### Calculated density, mean nearest-neighbour distance and minimum direct gap for crystals that contain bismuth

This table holds the density, mean nearest-neighbour distance and minimum direct gap of 15 crystals that contain bismuth. The numbers come from r2SCAN calculations run in VASP. The mean atomic mass does not come from the calculations. You can get it from the formula alone. These calculations do not show whether all of these crystals can be made. Some exist only on paper.

| crystal | density (g/cm³) | mean nearest-neighbour distance (Å) | mean atomic mass (u) | minimum direct gap (eV) |
|---|---|---|---|---|
| KBiTe2 (R-3m) | 5.6 | 3.26 | 125.82 | 1.6 |
| RbMnBi (P4/nmm) | 5.7 | 3.17 | 116.46 | 0.8 |
| AgBiI4 (Imma) | 5.7 | 3.06 | 137.41 | 1.5 |
| Cs2AgBiCl6 (Fm-3m) | 4.2 | 2.92 | 79.54 | 3.2 |
| Rb2AgBiCl6 (Fm-3m) | 3.8 | 2.90 | 70.05 | 3.2 |
| BiCl3 (P6_3/m) | 5.0 | 2.82 | 78.83 | 3.6 |
| K2Bi4S7 (C2/c) | 5.0 | 2.65 | 87.58 | 1.8 |
| Bi4TeSO4 (Cmmm) | 9.2 | 2.53 | 105.96 | 1.5 |
| BaNaZrBiO6 (P4/nmm) | 6.4 | 2.24 | 55.65 | 2.0 |
| Ba2BiSbO6 (Fm-3m) | 7.4 | 2.23 | 70.14 | 3.3 |
| ScBiO3 (P-3m1) | 7.6 | 2.23 | 60.39 | 2.4 |
| NaSn2BiO6 (P4/mmm) | 7.2 | 2.17 | 56.54 | 3.6 |
| Ti3Bi4O12 (I4/mmm) | 8.1 | 2.04 | 61.66 | 2.8 |
| BiFeO3 (R3c) | 8.2 | 2.01 | 62.56 | 1.9 |
| BiAsO4 (I4_1/a) | 7.6 | 1.83 | 57.98 | 3.6 |

Crystals with a larger mean nearest-neighbour distance tend to have a higher mean atomic mass as well. Not all crystals follow it. BaNaZrBiO6 has a larger mean nearest-neighbour distance than BiFeO3, 2.24 Å versus 2.01 Å. Its mean atomic mass, however, is lower: 55.65 u versus 62.56 u. The mean nearest-neighbour distance spans from 1.83 Å for BiAsO4 to 3.26 Å for KBiTe2.